For 8 crystals of two elements, the table gives the volume per atom and shear modulus as calculated with PBEsol in VASP 6.6.1.

```json
[
  {"crystal": "TiBe", "structure": "CsCl type", "volume per atom (Å³)": 12.3, "shear modulus (GPa)": 78},
  {"crystal": "NiIr", "structure": "P4/mmm", "volume per atom (Å³)": 12.3, "shear modulus (GPa)": 145},
  {"crystal": "Al3Ni2", "structure": "P-3m1", "volume per atom (Å³)": 13.5, "shear modulus (GPa)": 92},
  {"crystal": "AlW3", "structure": "Pm-3n", "volume per atom (Å³)": 15.2, "shear modulus (GPa)": 152},
  {"crystal": "NbMo", "structure": "P2_1/m", "volume per atom (Å³)": 16.3, "shear modulus (GPa)": 83},
  {"crystal": "CaPd5", "structure": "P6/mmm", "volume per atom (Å³)": 17.5, "shear modulus (GPa)": 61},
  {"crystal": "CdTe", "structure": "P3_121", "volume per atom (Å³)": 30.4, "shear modulus (GPa)": 17},
  {"crystal": "CaYb", "structure": "Pmmn", "volume per atom (Å³)": 38.9, "shear modulus (GPa)": 8}
]
```

Among these crystals, AlW3 has the highest shear modulus, at 152 GPa, and CaYb the lowest shear modulus, at 8 GPa. In general, the volume per atom is smaller for crystals whose shear modulus is higher. Against this tendency, AlW3 has a higher shear modulus than TiBe (152 GPa and 78 GPa) and still a larger volume per atom (15.2 Å³ and 12.3 Å³).